**Bulk modulus, shear modulus and density: crystals that contain arsenic**

Each of the 10 crystals that contain arsenic in this table has its bulk modulus, shear modulus and density given, calculated with PET-OMAD-S in UPET 0.3.1.

```
crystal	structure	bulk modulus (GPa)	shear modulus (GPa)	density (g/cm³)
GaB3As4	P-43m	111.38	76.15	5.31
AlB4Sb2As3	Imm2	100.28	71.34	5.28
MgHfAs2	R-3m	78.41	41.05	7.28
Li4ZnCd3As4	P-43m	51.80	32.79	5.22
Al3SbAs2	I-4m2	60.41	32.31	3.92
Cd2SiGeAs3P	P1	65.19	30.73	5.11
AlAs	rock salt	89.39	30.41	4.70
AlIn2SbAs2	Cm	52.69	25.03	5.18
Sr2Hf2Pb2As	Cc	47.04	22.56	8.81
La4As3P	Pm-3m	83.75	17.19	5.91
```

The density and the shear modulus vary here without any clear connection. Of the crystals here, 4 contain aluminium. The density averages 4.77 g/cm³ among them and 6.27 g/cm³ among the rest. AlB4Sb2As3 (density 5.28 g/cm³) and AlIn2SbAs2 (density 5.18 g/cm³) are nearly level in density. In shear modulus they differ clearly, 71.34 GPa against 25.03 GPa.

Not all of these crystals are necessarily makeable, and the calculations do not show which are. Some exist only on paper.